This table holds 14 films that contain tin. The ionisation energy, surface energy, mean nearest-neighbour distance and electron affinity shown for each were calculated with PBE in Quantum ESPRESSO.

| crystal | crystal structure | film | ionisation energy (eV) | surface energy (J/m²) | mean nearest-neighbour distance (Å) | electron affinity (eV) |
|---|---|---|---|---|---|---|
| SnPb2S3(110) | I4/mmm | 11.9 Å | 4.35 | 0.105 | 2.6942 | 3.2 |
| SnPbO2(110) | Imma | 3.9 Å | 4.91 | 0.324 | 2.1450 | 3.4 |
| SnPb4SeS4(100) | I4mm | 8.5 Å | 4.61 | 0.212 | 2.7554 | 3.4 |
| PbSnS2(110) | Pmc2_1 | 11.9 Å | 4.41 | 0.153 | 2.6794 | 3.6 |
| Sn4PbTe5(110) | I4/mmm | 12.9 Å | 4.17 | 0.087 | 3.0236 | 3.6 |
| GeSn2Pb3(11-20) | P3m1 | 7.1 Å | 4.12 | 0.246 | 2.9103 | 4.0 |
| MgSnBi2(11-20) | R3m | 9.7 Å | 4.38 | 0.293 | 2.8932 | 4.3 |
| HfSnO4(001) | P2_1/c | 10.8 Å | 6.68 | 1.292 | 2.0239 | 4.5 |
| ZnSnN2(11-20) | R3m | 3.4 Å | 5.51 | 0.943 | 1.9430 | 4.5 |
| CsKSnCl6(110) | F-43m | 11.2 Å | 7.24 | 0.066 | 2.6995 | 4.7 |
| ZnSnO3(100) | C2/m | 12.6 Å | 6.16 | 0.595 | 1.9832 | 5.6 |
| SnSiO4(010) | Cmmm | 6.5 Å | 7.51 | 0.864 | 1.8622 | 5.9 |
| SnO2(001) | rutile | 8.1 Å | 6.46 | 1.828 | 2.0259 | 6.0 |
| GeSnO4(010) | P2_1/c | 9.4 Å | 7.95 | 0.876 | 1.9090 | 6.5 |

The surface energy ranges from 0.066 J/m² for CsKSnCl6(110) up to 1.828 J/m² for SnO2(001). A larger mean nearest-neighbour distance tends to come with a lower surface energy here, although the pattern is not strict. There are exceptions, such as SnO2(001) and SnSiO4(010): SnO2(001) has the larger mean nearest-neighbour distance (2.0259 Å against 1.8622 Å), yet its surface energy is higher (1.828 J/m² against 0.864 J/m²). Another pair that breaks the pattern is GeSn2Pb3(11-20) and SnPb2S3(110). Of the two, GeSn2Pb3(11-20) has the larger mean nearest-neighbour distance (2.9103 Å against 2.6942 Å), but its surface energy of 0.246 J/m² is higher than the 0.105 J/m² found for SnPb2S3(110). A mean surface energy of 0.963 J/m² holds for the 6 crystals that contain oxygen, and one of 0.263 J/m² for all others.